Results for sheets that contain tellurium: band gap, ionisation energy, energy above the bulk and electron affinity

Below you find the band gap, ionisation energy, energy above the bulk and electron affinity for 12 sheets that contain tellurium. The numbers are calculated values. We used rVV10 in VASP.

<table>
<tr><th>crystal</th><th>form</th><th>band gap (eV)</th><th>ionisation energy (eV)</th><th>energy above the bulk (J/m²)</th><th>electron affinity (eV)</th></tr>
<tr><td>WMoTe4</td><td>single layer</td><td>1.021</td><td>4.92</td><td>0.462</td><td>3.9</td></tr>
<tr><td>MoTe2</td><td>4 layers</td><td>0.757</td><td>4.88</td><td>0.461</td><td>4.1</td></tr>
<tr><td>GeSbTe3</td><td>single layer</td><td>0.618</td><td>5.14</td><td>0.393</td><td>4.5</td></tr>
<tr><td>Cr2SiGeTe6</td><td>2 layers</td><td>0.423</td><td>5.14</td><td>0.391</td><td>4.7</td></tr>
<tr><td>Sc4Te5Se</td><td>2 layers</td><td>0.403</td><td>5.37</td><td>0.381</td><td>5.0</td></tr>
<tr><td>GeBiTe3</td><td>3 layers</td><td>0.274</td><td>5.12</td><td>0.380</td><td>4.8</td></tr>
<tr><td>InGeTe3</td><td>2 layers</td><td>0.455</td><td>5.37</td><td>0.375</td><td>4.9</td></tr>
<tr><td>CrSiTe3</td><td>single layer</td><td>0.516</td><td>5.10</td><td>0.374</td><td>4.6</td></tr>
<tr><td>SiBiTe3</td><td>3 layers</td><td>0.739</td><td>5.11</td><td>0.368</td><td>4.4</td></tr>
<tr><td>ThTe3</td><td>single layer</td><td>0.642</td><td>5.63</td><td>0.357</td><td>5.0</td></tr>
<tr><td>YSiTe3</td><td>3 layers</td><td>0.768</td><td>5.65</td><td>0.342</td><td>4.9</td></tr>
<tr><td>ThTe2I2</td><td>single layer</td><td>1.373</td><td>5.60</td><td>0.293</td><td>4.2</td></tr>
</table>

Of all crystals here, YSiTe3 has the highest ionisation energy: 5.65 eV. MoTe2 has the lowest ionisation energy: 4.88 eV. Crystals with a higher ionisation energy tend to have a larger electron affinity as well. Compare ThTe2I2 with GeBiTe3. The ionisation energy is 5.60 eV for ThTe2I2 and 5.12 eV for GeBiTe3. By the tendency, you would expect the opposite of what we find: the electron affinity of ThTe2I2 is smaller, 4.2 eV against 4.8 eV.